**Calculated density and elastic constant C12 for crystals that contain magnesium**

For 19 crystals that contain magnesium, the density and elastic constant C12 were calculated with MACE-MPA-0+D3(BJ) in MACE 0.3.16 and are given in the table.

| crystal | density (g/cm³) | C12 (GPa) |
|---|---|---|
| MgGeO3 (R32) | 4.911 | 121.1 |
| Mg2Si (antifluorite) | 2.095 | 30.0 |
| Mg2Zn4Te3Se3 (P3m1) | 4.793 | 40.5 |
| Mg2SiGeN4 (I-4) | 3.811 | 112.5 |
| Mg3ZnSe4 (P3m1) | 3.727 | 44.0 |
| Mg3Zn2CdO6 (P3m1) | 4.508 | 101.0 |
| MgZnCdO3 (P3m1) | 5.153 | 80.5 |
| MgH2O2 (P-3m1) | 2.423 | 54.3 |
| Mg2Zn5O7 (R3m) | 4.782 | 104.7 |
| Mg2GeO4 (I-42d) | 3.585 | 76.3 |
| MgAsSe3 (R-3) | 4.593 | 21.8 |
| MgZnCdSe3 (P3m1) | 4.698 | 39.8 |
| MgZnCdTe3 (P3m1) | 5.020 | 34.2 |
| Mg2Zn3O5 (I-4m2) | 4.483 | 73.8 |
| Mg3BeO4 (P3m1) | 2.807 | 178.1 |
| MgZnCdS3 (P3m1) | 3.698 | 48.8 |
| MgZn4S5 (R3m) | 3.695 | 54.0 |
| Li2MgTa2O7 (I4/mmm) | 6.027 | 79.6 |
| MgBeHg2S4 (P3m1) | 5.319 | 45.8 |

Mg3BeO4 has the highest elastic constant C12 of the table, 178.1 GPa, and MgAsSe3 the lowest, 21.8 GPa. No clear relation between the density and the elastic constant C12 is seen in this table. Crystals that contain oxygen, 9 in number, have a mean elastic constant C12 of 96.6 GPa. For the others the mean is 47.1 GPa.